## A table of elastic constant C11, elastic constant C44, maximum zone-centre phonon frequency without LO shift and bulk modulus for crystals of three elements

For 11 crystals of three elements, the elastic constant C11, elastic constant C44, maximum zone-centre phonon frequency without LO shift and bulk modulus were computed with HSEsol. The program used was the unnamed code. The table summarises the results.

| crystal | structure | C11 (GPa) | C44 (GPa) | max. phonon at Γ, no LO shift (cm⁻¹) | bulk modulus (GPa) |
|---|---|---|---|---|---|
| NiPd2Sn | P4/mmm | 263 | 82.3 | 228 | 188 |
| Fe2PtSn | F-43m | 211 | 78.9 | 186 | 174 |
| Y3ZnN | Pm-3m | 189 | 67.0 | 385 | 90 |
| Y3CdN | Pm-3m | 182 | 73.2 | 357 | 92 |
| InNiSn | half-Heusler | 177 | 45.5 | 188 | 105 |
| Y3MgN | Pm-3m | 130 | 61.5 | 330 | 78 |
| MgScCu2 | Heusler | 119 | 50.7 | 278 | 85 |
| InCuSn | half-Heusler | 112 | 25.7 | 150 | 73 |
| InAuSn | half-Heusler | 105 | 19.8 | 120 | 79 |
| SrNiCl6 | R-3m | 11 | 17.5 | 374 | 14 |
| SrNiBr6 | R-3m | 11 | 14.2 | 295 | 12 |

The table suggests a connection between elastic constant C11 and bulk modulus. Crystals with a higher elastic constant C11 usually show a higher bulk modulus as well. The tendency does not hold for every pair. Compare Y3ZnN and InNiSn: Y3ZnN has the higher elastic constant C11 (189 GPa against 177 GPa), while its bulk modulus is lower (90 GPa against 105 GPa). Of the crystals in the table, 5 contain tin. Their mean bulk modulus is 124 GPa, whereas the remaining crystals have a mean of 62 GPa. Among these crystals, the bulk modulus is highest for NiPd2Sn and lowest for SrNiBr6, with values of 188 GPa and 12 GPa respectively.